Given: the band gaps of 11 crystals that contain oxygen, as calculated with PBEsol in VASP 6.6.1. The geometries come from an earlier relaxation with another method, PBE. The mean atomic mass needs no calculation of the crystal. The formula gives it.

```
crystal,structure,mean atomic mass (u),band gap (eV)
LiNbO3,R3c,30,3.42
LaAl2BiO6,P4/mmm,50,2.78
KYHf2O6,Fm-3m,58,2.54
SnO2,Pbcn,50,0.89
In2O3,Pbcn,56,0.70
MgV2O6,C2/m,25,2.38
MgZn2SnO4,P-42m,42,0.69
Sr2TiRuO6,P4/mmm,42,0.00
GeO2,P3_221,35,3.00
YTaO4,P2/c,56,4.00
SiCO4,P4/nbm,17,1.01
```

YTaO4 has the largest band gap in the table, 4.00 eV. Sr2TiRuO6 has the smallest band gap, 0.00 eV. Here the band gap does not follow the mean atomic mass in any clear pattern.